**Band gap and volume per atom of crystals of space group C2/m**

Below, the table shows the band gap and volume per atom of 14 crystals of space group C2/m, as we calculate them with r2SCAN+D3(BJ) in VASP 6.6.1.

| crystal | band gap (eV) | volume per atom (Å³) |
|---|---|---|
| HfTeS | 0.00 | 26.820 |
| Ga6Te7Se2 | 0.00 | 25.434 |
| NbWSe4 | 0.00 | 21.242 |
| Sb2AsTe2 | 0.00 | 30.371 |
| Bi4Te3S3 | 0.15 | 31.381 |
| Sb2Te2Se | 0.27 | 30.976 |
| Sb2Te2Se3 | 0.69 | 32.707 |
| ZrHf4Se10 | 0.75 | 25.179 |
| TeBr | 0.96 | 33.187 |
| ZrHf4S10 | 1.28 | 22.286 |
| NbS2Cl2 | 1.67 | 21.465 |
| Cd3Bi2S2Cl8 | 3.05 | 25.994 |
| SiBr3 | 4.53 | 33.537 |
| AlCl3 | 5.87 | 21.926 |

- SiBr3 has the largest volume per atom in the table (33.537 Å³), and NbWSe4 has the smallest volume per atom (21.242 Å³).
- Sorting the crystals by band gap does not bring the volume per atom into any clear order.
- The 7 crystals that contain tellurium have a mean volume per atom of 30.125 Å³, while the others average 24.518 Å³.